**Crystals that contain silicon, mean nearest-neighbour distance, formation energy and density of states near the Fermi level**

Calculated with PBE in VASP, the mean nearest-neighbour distance, formation energy and density of states near the Fermi level of 8 crystals that contain silicon are listed here.

<table>
<tr><th>crystal</th><th>mean nearest-neighbour distance (Å)</th><th>formation energy (eV/atom)</th><th>DOS within 0.2 eV of the Fermi level (states/eV per atom)</th></tr>
<tr><td>ZrSiO (P4/nmm)</td><td>2.25</td><td>-1.8016</td><td>0.183</td></tr>
<tr><td>VSi4C5 (R3m)</td><td>1.90</td><td>-0.1345</td><td>0.209</td></tr>
<tr><td>PtSi (wurtzite)</td><td>2.34</td><td>-0.3975</td><td>0.310</td></tr>
<tr><td>CoNi2IrSi4 (Pm)</td><td>2.32</td><td>-0.5565</td><td>0.368</td></tr>
<tr><td>SrSi (Cmcm)</td><td>2.88</td><td>-0.4683</td><td>0.379</td></tr>
<tr><td>HfRuSi2 (Pmma)</td><td>2.53</td><td>-0.5163</td><td>0.550</td></tr>
<tr><td>Y4Pd4SiBi (P4/m)</td><td>2.82</td><td>-0.8300</td><td>0.595</td></tr>
<tr><td>Ti2VSi5Ge (I4mm)</td><td>2.63</td><td>-0.3284</td><td>0.678</td></tr>
</table>

A larger mean nearest-neighbour distance tends to go with a higher density of states near the Fermi level, though not without exceptions. The tendency fails for SrSi and Ti2VSi5Ge: mean nearest-neighbour distance 2.88 Å against 2.63 Å, density of states near the Fermi level 0.379 states/eV per atom against 0.678 states/eV per atom. The crystal with the larger mean nearest-neighbour distance, SrSi, has the lower density of states near the Fermi level. The mean nearest-neighbour distance is largest for SrSi and smallest for VSi4C5.